For 10 crystals of three elements, the minimum direct gap and volume per atom were calculated with r2SCAN, using VASP 6.6.1. The table collects the results. The column of mean atomic masses is derived from the formulas rather than computed.

| crystal | structure | minimum direct gap (eV) | volume per atom (Å³) | mean atomic mass (u) |
|---|---|---|---|---|
| GeSe2O6 | P2_1/c | 4.737 | 14.15 | 36.29 |
| MgZnO2 | P-4m2 | 2.509 | 11.81 | 30.42 |
| KCoO2 | R-3m | 1.875 | 11.03 | 32.51 |
| Zn5HgS6 | Pm | 1.784 | 20.52 | 59.99 |
| Cd5SeS4 | R3m | 1.177 | 26.12 | 76.93 |
| MgCd2O3 | P3m1 | 0.661 | 14.86 | 49.52 |
| CsSnI3 | P4/mbm | 0.629 | 47.65 | 126.46 |
| Zn4CdO5 | R3m | 0.526 | 12.68 | 45.39 |
| CuBiS2 | I-42d | 0.430 | 24.19 | 84.16 |
| Ga2TeSe | Ima2 | 0.429 | 26.57 | 86.50 |

CsSnI3 has the largest volume per atom in the table, 47.65 Å³, and KCoO2 has the smallest, at 11.03 Å³. As a rule, though not without exceptions, a higher mean atomic mass goes with a larger volume per atom in this table. Compare KCoO2 with MgZnO2: a higher mean atomic mass for KCoO2 (32.51 u against 30.42 u) comes with a smaller volume per atom (11.03 Å³ against 11.81 Å³). The 5 crystals that contain oxygen have a mean volume per atom of 12.91 Å³, the others one of 29.01 Å³.